Calculated elastic constant C11, volume per atom, band gap and longitudinal speed of sound for crystals that contain selenium

The table lists elastic constant C11, volume per atom, band gap and longitudinal speed of sound for 13 crystals that contain selenium. All values were calculated with r2SCAN in the unnamed code.

```
crystal,structure,C11 (GPa),volume per atom (Å³),band gap (eV),longitudinal speed of sound (km/s)
K2SeBr6,Fm-3m,22,32.17,1.877,2.6
MgGa2Se4,I-4,55,25.60,2.481,3.9
ZnHg3Se4,P-43m,65,27.70,0.000,3.2
Pb4Te3Se,R3m,66,34.25,0.744,2.8
Mg3ZnSe4,P-43m,68,25.39,2.805,4.6
Cd2TeSe,R3m,69,31.97,0.646,3.4
Hg4SeS3,P3m1,75,26.90,0.000,3.1
Cd2HgSe2S,I-4m2,80,27.87,0.504,3.5
MgCd5Se3S3,P3m1,83,26.63,1.226,4.0
Sn4Se3S5,R3m,85,25.03,0.966,4.0
Ba2Fe2H2Se2O,I4/mmm,116,18.95,0.000,4.4
Hf5Se4,I4/m,135,21.19,0.000,3.9
ZnAlSeN,R3m,206,15.57,0.000,6.2
```

Of all entries, ZnAlSeN has the highest longitudinal speed of sound (6.2 km/s). K2SeBr6 has the lowest (2.6 km/s). Where the longitudinal speed of sound is higher, the volume per atom is usually smaller. Mg3ZnSe4 and Hf5Se4 go against the tendency. The longitudinal speed of sound is higher for Mg3ZnSe4, at 4.6 km/s against 3.9 km/s. Its volume per atom is still larger, at 25.39 Å³ against 21.19 Å³. Cd2TeSe and Hg4SeS3 form one more exception. Cd2TeSe has the higher longitudinal speed of sound of the two, 3.4 km/s against 3.1 km/s. Its volume per atom is larger all the same, 31.97 Å³ against 26.90 Å³. For the 3 crystals that contain zinc, the mean longitudinal speed of sound is 4.7 km/s. For the rest it is 3.6 km/s.